Each of the 15 strontium vacancies in the table was calculated with r2SCAN using VASP 6.6.1, and the columns give their outward shift of the neighbours, density of states near the Fermi level and maximum shift of a host atom.

```json
[
  {"crystal": "Sr2ZrRuO6", "crystal structure": "I4/m", "defect": "Sr vacancy, cell of 29 atoms", "mean outward shift of neighbours (Å)": 0.057, "DOS within 0.4 eV of the Fermi level (states/eV per atom)": 0.15, "max. shift of a host atom (Å)": 0.27},
  {"crystal": "SrAl4", "crystal structure": "I4/mmm", "defect": "Sr vacancy, cell of 24 atoms", "mean outward shift of neighbours (Å)": -0.020, "DOS within 0.4 eV of the Fermi level (states/eV per atom)": 0.26, "max. shift of a host atom (Å)": 0.06},
  {"crystal": "SrCuSb", "crystal structure": "P6_3/mmc", "defect": "Sr vacancy, cell of 23 atoms", "mean outward shift of neighbours (Å)": -0.020, "DOS within 0.4 eV of the Fermi level (states/eV per atom)": 0.30, "max. shift of a host atom (Å)": 0.07},
  {"crystal": "KSrNbPO6", "crystal structure": "F-43m", "defect": "Sr vacancy, cell of 39 atoms", "mean outward shift of neighbours (Å)": 0.025, "DOS within 0.4 eV of the Fermi level (states/eV per atom)": 0.32, "max. shift of a host atom (Å)": 0.14},
  {"crystal": "SrAlSi", "crystal structure": "P-6m2", "defect": "Sr vacancy, cell of 23 atoms", "mean outward shift of neighbours (Å)": 0.016, "DOS within 0.4 eV of the Fermi level (states/eV per atom)": 0.33, "max. shift of a host atom (Å)": 0.06},
  {"crystal": "SrAg2", "crystal structure": "Imma", "defect": "Sr vacancy, cell of 23 atoms", "mean outward shift of neighbours (Å)": -0.029, "DOS within 0.4 eV of the Fermi level (states/eV per atom)": 0.34, "max. shift of a host atom (Å)": 0.13},
  {"crystal": "SrAg2Si2", "crystal structure": "I4/mmm", "defect": "Sr vacancy, cell of 24 atoms", "mean outward shift of neighbours (Å)": -0.025, "DOS within 0.4 eV of the Fermi level (states/eV per atom)": 0.35, "max. shift of a host atom (Å)": 0.04},
  {"crystal": "SrPd3O4", "crystal structure": "Pm-3n", "defect": "Sr vacancy, cell of 31 atoms", "mean outward shift of neighbours (Å)": 0.022, "DOS within 0.4 eV of the Fermi level (states/eV per atom)": 0.38, "max. shift of a host atom (Å)": 0.06},
  {"crystal": "SrGa2", "crystal structure": "P6/mmm", "defect": "Sr vacancy, cell of 23 atoms", "mean outward shift of neighbours (Å)": -0.008, "DOS within 0.4 eV of the Fermi level (states/eV per atom)": 0.46, "max. shift of a host atom (Å)": 0.01},
  {"crystal": "SrYPb6", "crystal structure": "Fm-3m", "defect": "Sr vacancy, cell of 31 atoms", "mean outward shift of neighbours (Å)": -0.148, "DOS within 0.4 eV of the Fermi level (states/eV per atom)": 0.46, "max. shift of a host atom (Å)": 0.15},
  {"crystal": "SrPt2", "crystal structure": "cubic Laves", "defect": "Sr vacancy, cell of 23 atoms", "mean outward shift of neighbours (Å)": -0.044, "DOS within 0.4 eV of the Fermi level (states/eV per atom)": 0.47, "max. shift of a host atom (Å)": 0.34},
  {"crystal": "SrPtAs", "crystal structure": "P6_3/mmc", "defect": "Sr vacancy, cell of 23 atoms", "mean outward shift of neighbours (Å)": 0.001, "DOS within 0.4 eV of the Fermi level (states/eV per atom)": 0.61, "max. shift of a host atom (Å)": 0.04},
  {"crystal": "SrRh2", "crystal structure": "cubic Laves", "defect": "Sr vacancy, cell of 23 atoms", "mean outward shift of neighbours (Å)": -0.120, "DOS within 0.4 eV of the Fermi level (states/eV per atom)": 1.13, "max. shift of a host atom (Å)": 0.13},
  {"crystal": "SrCa3", "crystal structure": "Cu3Au type", "defect": "Sr vacancy, cell of 31 atoms", "mean outward shift of neighbours (Å)": -0.040, "DOS within 0.4 eV of the Fermi level (states/eV per atom)": 1.16, "max. shift of a host atom (Å)": 0.04},
  {"crystal": "Sr", "crystal structure": "bcc", "defect": "Sr vacancy, cell of 31 atoms", "mean outward shift of neighbours (Å)": -0.178, "DOS within 0.4 eV of the Fermi level (states/eV per atom)": 1.46, "max. shift of a host atom (Å)": 0.18}
]
```

The largest outward shift of the neighbours in the table belongs to the Sr vacancy in Sr2ZrRuO6 (0.057 Å), the smallest to the Sr vacancy in Sr (−0.178 Å). The outward shift of the neighbours and the density of states near the Fermi level run roughly against each other: a larger outward shift of the neighbours usually comes with a lower density of states near the Fermi level. The Sr vacancy in SrPtAs and the Sr vacancy in SrAg2 show that the rule can fail. The outward shift of the neighbours is larger for the Sr vacancy in SrPtAs (0.001 Å) than for the Sr vacancy in SrAg2 (−0.029 Å), whereas the density of states near the Fermi level is higher for the Sr vacancy in SrPtAs (0.61 states/eV per atom) than for the Sr vacancy in SrAg2 (0.34 states/eV per atom). A further exception is found for the Sr vacancy in SrPd3O4 and the Sr vacancy in SrAl4. The outward shift of the neighbours of the Sr vacancy in SrPd3O4 is larger (0.022 Å against −0.020 Å), yet its density of states near the Fermi level is higher (0.38 states/eV per atom against 0.26 states/eV per atom). The 3 crystals that contain oxygen have a mean outward shift of the neighbours of 0.035 Å, compared with −0.051 Å for the rest.